# Computed effective electron mass and band gap of crystals of four elements

Calculations with r2SCAN-L, run in VASP, gave the effective electron mass and band gap of 6 crystals of four elements, which are listed in the table. Before these calculations, the structures were relaxed with r2SCAN.

| crystal | structure | electron mass (mₑ) | band gap (eV) |
|---|---|---|---|
| Sc2AlGaN4 | I-4 | 1.83 | 2.935 |
| Cs3RbPb4Br12 | Pm | 0.72 | 3.106 |
| CsRbPb2Br6 | Pmn2_1 | 0.70 | 3.091 |
| CsRb3Pb4Br12 | Pm | 0.68 | 3.077 |
| HfZnCu2S4 | I-4 | 0.61 | 1.443 |
| Mg4PbSe2S3 | I4mm | 0.37 | 1.248 |

Of the crystals in the table, Cs3RbPb4Br12 had the largest band gap, at 3.106 eV, and Mg4PbSe2S3 the smallest band gap, at 1.248 eV. On the whole, the effective electron mass was larger where the band gap was larger, although the tendency was not strict. The tendency did not hold for CsRbPb2Br6 and Sc2AlGaN4. Although the band gap of CsRbPb2Br6 was larger (3.091 eV, compared with 2.935 eV), its effective electron mass came out smaller (0.70 mₑ, compared with 1.83 mₑ). We compared the 3 crystals that contain bromine with the rest: their mean band gap was 3.091 eV, compared with 1.875 eV for the others.